### Results for films with (001) faces that contain selenium: electron affinity, surface energy and mean nearest-neighbour distance

For 7 films with (001) faces that contain selenium, the electron affinity, surface energy and mean nearest-neighbour distance were computed at the PBE level in VASP and are listed here.

```
crystal       crystal structure    film  electron affinity (eV)  surface energy (J/m²)  mean nearest-neighbour distance (Å)
CoSe2(001)                 Pa-3   5.8 Å                     4.6                  0.372                                 2.38
SnSe(001)             rock salt   6.0 Å                     3.4                  0.078                                 2.73
KSbSe2(001)                P2/c   6.3 Å                     3.8                  0.106                                 2.76
PbSe(001)             rock salt  12.4 Å                     3.5                  0.154                                 2.89
NaBiSe2(001)              Fd-3m  15.1 Å                     3.5                  0.221                                 2.90
CaSe(001)             rock salt  14.7 Å                     2.6                  0.365                                 2.95
KNaSe(001)                 Pnma   8.8 Å                     1.6                  0.295                                 2.97
```

CoSe2(001) came out with the largest electron affinity, 4.6 eV, while KNaSe(001) had the smallest electron affinity, 1.6 eV. Crystals with a larger electron affinity mostly had a smaller mean nearest-neighbour distance, though not in every case. An exception to this was found in PbSe(001) compared with SnSe(001): 3.5 eV against 3.4 eV for the electron affinity, which is larger for PbSe(001), but 2.89 Å against 2.73 Å for the mean nearest-neighbour distance, which is larger for PbSe(001).